**Crystals of space group Cm: density, volume per atom and band gap**

The following table gives density, volume per atom and band gap for 16 crystals of space group Cm, as calculated by VASP at the TPSS level.

\begin{tabular}{lrrr}
\hline
crystal & density (g/cm³) & volume per atom (Å³) & band gap (eV) \\
\hline
Mg3CdSe2S2 & 3.3 & 25.57 & 2.38 \\
Al5As4P & 3.4 & 22.70 & 1.52 \\
ScAl3O6 & 3.5 & 10.43 & 4.27 \\
Mg3CdSe4 & 3.8 & 27.48 & 2.14 \\
Y2SiGeO7 & 4.3 & 13.72 & 4.71 \\
GeC7 & 4.4 & 7.33 & 1.34 \\
Sc3InO6 & 4.6 & 12.57 & 3.55 \\
Si3Ge9Sn4 & 4.9 & 25.73 & 0.00 \\
AlIn5As4P2 & 4.9 & 27.08 & 0.22 \\
ScGa3O6 & 5.1 & 11.39 & 2.75 \\
GaIn5As4P2 & 5.1 & 27.21 & 0.00 \\
In5As4P & 5.2 & 28.66 & 0.00 \\
ScIn3O6 & 6.1 & 13.23 & 1.70 \\
Al6Co2RhRu3 & 7.4 & 12.75 & 0.00 \\
Zn3CdHg2O6 & 7.7 & 14.53 & 0.00 \\
Zr3Hf3CN5 & 10.3 & 12.02 & 0.00 \\
\hline
\end{tabular}

In most cases, the larger the band gap, the lower the density. The tendency does not hold for Sc3InO6 compared with Al5As4P. Although Sc3InO6 has the larger band gap (3.55 eV, against 1.52 eV for Al5As4P), its density of 4.6 g/cm³ is higher than the 3.4 g/cm³ of Al5As4P. A further exception is ScGa3O6, which has the larger band gap (2.75 eV against 1.34 eV for GeC7), yet its density is higher than that of GeC7 (5.1 g/cm³ against 4.4 g/cm³). Density increases at every step down the group in the series ScAl3O6 3.5 g/cm³, ScGa3O6 5.1 g/cm³, ScIn3O6 6.1 g/cm³. Density: maximum 10.3 g/cm³ for Zr3Hf3CN5, minimum 3.3 g/cm³ for Mg3CdSe2S2.